On the volume per atom and density of crystals of space group P4/nmm

The table below lists the volume per atom and density of 10 crystals of space group P4/nmm. All values were calculated with MS2 in VASP.

```
crystal  volume per atom (Å³)  density (g/cm³)
NaMgSb                   27.1              3.5
KMgBi                    33.7              4.5
WSe3                     35.1              5.0
WO3                      14.0              6.9
MgInBi                   27.7              7.0
CuBiTeO                  19.0              9.1
AgMo                     16.3             10.4
PtSi                     14.2             13.0
WMo                      15.5             15.0
CuW                      13.7             15.0
```

The volume per atom mostly falls as the density rises. One exception is AgMo. Its density of 10.4 g/cm³ exceeds the 6.9 g/cm³ of WO3, but its volume per atom (16.3 Å³) is larger than that of WO3 (14.0 Å³). A larger volume per atom would by itself make AgMo less dense than WO3. The atoms of AgMo are, however, heavier on average. The mean atomic mass is 101.9 u for AgMo and 58.0 u for WO3. This is why AgMo is the denser crystal.